The table below covers 7 crystals that contain lead. For each one it gives the formation energy and density of states near the Fermi level as I computed them with r2SCAN+rVV10 in the unnamed code.

| crystal | structure | formation energy (eV/atom) | DOS within 0.2 eV of the Fermi level (states/eV per atom) |
|---|---|---|---|
| SiGe2Pb3 | P3m1 | 0.32 | 0.1 |
| BaPbAsCl | Pmm2 | -1.26 | 0.2 |
| BaPbNCl | Pmm2 | -0.78 | 0.2 |
| ZnSn4PbN2 | P-6m2 | 0.33 | 0.3 |
| ZnSi4PbN2 | P-6m2 | 0.17 | 0.4 |
| ZnGe4PbN2 | P-6m2 | 0.38 | 0.4 |
| Ti4ZnPbN2 | P-6m2 | -1.11 | 0.6 |

For these entries the density of states near the Fermi level and the formation energy look unrelated, at least without a clear trend one way or the other. Going down the group (ZnSi4PbN2 0.17 eV/atom, ZnGe4PbN2 0.38 eV/atom, ZnSn4PbN2 0.33 eV/atom), the formation energy doesn't change in one direction all the way.